This entry gives the calculated effective electron mass, energy above the bulk, minimum direct gap and electron affinity for 8 sheets that contain oxygen, obtained with r2SCAN+D3(BJ) in GPAW.

| crystal | form | electron mass (mₑ) | energy above the bulk (J/m²) | minimum direct gap (eV) | electron affinity (eV) |
|---|---|---|---|---|---|
| ZrMo2O8 | single layer | 0.7 | 0.474 | 3.8 | 5.520 |
| ScHO2 | single layer | 0.8 | 0.870 | 4.8 | 0.687 |
| PtO2 | 3 layers | 1.0 | 0.527 | 2.4 | 5.430 |
| SbPO4 | single layer | 2.2 | 0.489 | 5.2 | 1.933 |
| Ge3Sb2O9 | single layer | 5.2 | 0.633 | 4.7 | 1.933 |
| BiClO | single layer | 0.3 | 0.414 | 4.0 | 4.511 |
| CdH2O2 | 4 layers | 0.3 | 0.607 | 2.5 | 2.092 |
| Ge2CO2 | 3 layers | 0.3 | 0.469 | 2.1 | 5.711 |

ScHO2 shows the highest energy above the bulk in the table, at 0.870 J/m², while BiClO shows the lowest energy above the bulk, at 0.414 J/m². As a rule, the energy above the bulk is lower where the electron affinity is larger, with some exceptions. ZrMo2O8 runs against this trend. Its electron affinity is larger than that of BiClO (5.520 eV against 4.511 eV), yet its energy above the bulk is higher (0.474 J/m² against 0.414 J/m²).